Calculations with PBEsol in VASP 6.6.1 were carried out for 10 point defects in crystals that contain phosphorus, and the resulting change in volume per atom and distance to the site's neighbours are collected in the table.

```
crystal	crystal structure	defect	change in volume (%)	mean distance to neighbours (Å)
AuPO4	C2/c	12.5% Se	13.575	2.19
Ca2Ni6P5	I4/mmm	10% As	1.551	2.36
In2AsP	P-4m2	25% Cd	-0.969	2.58
Nb4AsP3	C2	8.33% Si	0.392	2.59
AlInAsP	Pmn2_1	12.5% Sn	0.618	2.61
Nb2AsP	Pc	Zr-doped, cell of 32 atoms	1.040	2.61
ScP	rock salt	6.25% Zr	-0.181	2.62
Ga2In4Sb3P3	Pmm2	12.5% Cd	-0.707	2.74
In5AsP4	R3m	25% Sn	6.091	2.82
CaCd2P2	P-3m1	16.7% S	1.037	2.85
```

In terms of distance to the site's neighbours, CaCd2P2 with 16.7% S comes out on top with 2.85 Å, and AuPO4 with 12.5% Se at the bottom with 2.19 Å. In this set of crystals, distance to the site's neighbours and change in volume per atom do not appear to be related in any clear way.